The table holds 6 crystals of space group Fd-3m. It lists their band gaps. CP2K 2026.2 was used to compute these with PBE+D3(BJ). All structures had been relaxed with PBE before this step. The mean atomic mass is not a calculated result. It follows from the formula.

| crystal | mean atomic mass (u) | band gap (eV) |
|---|---|---|
| AlCu | 45.3 | 0.000 |
| CuO2 | 31.8 | 0.000 |
| KAsO3 | 32.4 | 0.000 |
| Ag2BrCl | 82.8 | 0.681 |
| Ge3N4 | 39.1 | 1.883 |
| Si3N4 | 20.0 | 3.351 |

The band gap does not follow the mean atomic mass in any clear way here.